The table below lists the lattice thermal conductivity at 300 K and volume per atom of 9 crystals of four elements, as calculated with r2SCAN in the unnamed code.

\begin{tabular}{lrr}
\hline
crystal & lattice thermal conductivity at 300 K (W/(m K)) & volume per atom (Å³) \\
\hline
AlGa2InP4 (Amm2) & 37.2 & 21.608 \\
AlIn2SbP2 (P3m1) & 34.5 & 26.889 \\
Al4SbAsP2 (I-42m) & 39.4 & 23.120 \\
AlGaIn4N6 (P3m1) & 52.8 & 13.999 \\
AlCd2AgSe4 (I-42m) & 2.1 & 26.693 \\
Cd5TeSeS3 (R3m) & 3.8 & 27.866 \\
Zn3Cd3Se2S4 (P3m1) & 7.7 & 23.502 \\
Cd2GeSnAs4 (I-4) & 7.5 & 26.792 \\
Al3Ga2InAs6 (P3m1) & 25.6 & 23.728 \\
\hline
\end{tabular}

The two properties tend to move in opposite directions: where the lattice thermal conductivity at 300 K is higher, the volume per atom is usually smaller. One exception is AlIn2SbP2 compared with AlCd2AgSe4. Although the lattice thermal conductivity at 300 K of AlIn2SbP2 is higher, at 34.5 W/(m K) against 2.1 W/(m K), its volume per atom of 26.889 Å³ is larger than the 26.693 Å³ of AlCd2AgSe4. The 4 crystals that contain cadmium have a mean lattice thermal conductivity at 300 K of 5.3 W/(m K), while the remaining crystals average 37.9 W/(m K).